The entries in the table are the formation energy, minimum direct gap and volume per atom of 9 crystals of two elements, computed with WC in GPAW 26.7.0. Unlike the other columns, the mean atomic mass needs no calculation. It is fixed by the formula alone.

```
crystal  structure  formation energy (eV/atom)  minimum direct gap (eV)  volume per atom (Å³)  mean atomic mass (u)
SiO2        P3_221                       -2.77                      6.0                  13.0                  20.0
SiO2        P6_222                       -2.76                      5.8                  14.0                  20.0
SiC           Imm2                        0.21                      1.5                  11.3                  20.0
SiF3         Fm-3m                       -2.56                      4.3                  14.6                  21.3
GeF3         Fm-3m                       -2.27                      3.9                  16.1                  32.4
Sn3N4        Fd-3m                        0.08                      0.5                  13.1                  58.9
Mg3Sb2       P-3m1                       -0.40                      1.1                  25.7                  63.3
HfO2      fluorite                       -3.51                      3.7                  10.7                  70.2
PbTe     rock salt                       -0.37                      0.6                  33.3                 167.4
```

The highest formation energy in the table belongs to SiC (0.21 eV/atom), the lowest to HfO2 (-3.51 eV/atom). There is a general tendency in the table for the minimum direct gap to be smaller when the formation energy is higher. SiO2 (P6_222) and HfO2 show that the rule can fail. The formation energy is higher for SiO2 (P6_222) (-2.76 eV/atom) than for HfO2 (-3.51 eV/atom), whereas the minimum direct gap is larger for SiO2 (P6_222) (5.8 eV) than for HfO2 (3.7 eV). If we separate the 3 crystals that contain oxygen from the others, their mean formation energy is -3.01 eV/atom against -0.89 eV/atom.